Calculated Young's modulus and c-axis lattice thermal conductivity at 300 K for crystals of four elements

Below are 13 crystals of four elements. For each one, the table gives Young's modulus and c-axis lattice thermal conductivity at 300 K. The values come from PBEsol calculations in VASP 6.6.1.

```
crystal,structure,Young's modulus (GPa),c-axis lattice thermal conductivity at 300 K (W/(m K))
AlGa2InAs4,I-42m,93.64,17
NaLi2LaSb2,P-3m1,78.55,3
Ba2ZrTiO6,P4mm,233.22,5
InCd2AgSe4,I-42m,40.66,3
GaBPN,P3m1,290.18,92
Cu2HgGeTe4,I-42m,56.13,3
Ba2AuClO2,R-3m,38.13,2
TlAgHg2Te4,I-42m,36.19,2
InBSbP,P3m1,118.16,23
Al4Sb2AsP,I-42m,87.34,24
MgAlInO4,R3m,178.09,16
MgZnCdS3,P3m1,56.40,7
GaIn3Cd2O8,R-3m,129.72,12
```

Compare c-axis lattice thermal conductivity at 300 K and Young's modulus. In most cases, the crystal with the higher c-axis lattice thermal conductivity at 300 K also has the higher Young's modulus. Compare Al4Sb2AsP with Ba2ZrTiO6. Al4Sb2AsP has the higher c-axis lattice thermal conductivity at 300 K: 24 W/(m K) against 5 W/(m K). Its Young's modulus is lower, though: 87.34 GPa against 233.22 GPa. Group the crystals. 3 of them contain phosphorus, with a mean c-axis lattice thermal conductivity at 300 K of 46 W/(m K). The others give a mean of 7 W/(m K).